Calculated volume per atom and density of crystals of space group P3m1 that contain sulfur

The following data cover 11 crystals of space group P3m1 that contain sulfur. Their volume per atom and density were calculated with r2SCAN, using VASP 6.6.1.

| crystal | volume per atom (Å³) | density (g/cm³) |
|---|---|---|
| Hg6Te2Se3S | 31.0 | 7.70 |
| Hg3TeSeS | 30.4 | 7.65 |
| Hg3SeS2 | 27.3 | 7.55 |
| Hg2PbTe2S | 35.2 | 7.04 |
| Cd6Te2Se3S | 30.3 | 5.47 |
| Zn6Te2Se3S | 24.1 | 5.27 |
| ZnS | 19.5 | 4.14 |
| Mn2BeSeS2 | 20.6 | 3.52 |
| Li4Se3S | 18.6 | 3.32 |
| Mg2BeSeS2 | 20.9 | 2.66 |
| MgS | 22.6 | 2.07 |

Where the density is higher, the volume per atom is generally larger too. ZnS is an exception: its density is higher than that of MgS (4.14 g/cm³ against 2.07 g/cm³), yet its volume per atom is smaller (19.5 Å³ against 22.6 Å³). For each crystal the density follows from the mean atomic mass and the volume per atom: the former in u divided by the latter in Å³, times 1.6605, gives g/cm³. Going down the group, the volume per atom increases steadily: Zn6Te2Se3S 24.1 Å³, Cd6Te2Se3S 30.3 Å³, Hg6Te2Se3S 31.0 Å³. Taking the 5 crystals that contain tellurium separately gives a mean volume per atom of 30.2 Å³, while the remaining crystals average 21.6 Å³. The values of volume per atom span the interval between Li4Se3S, with 18.6 Å³, and Hg2PbTe2S, with 35.2 Å³.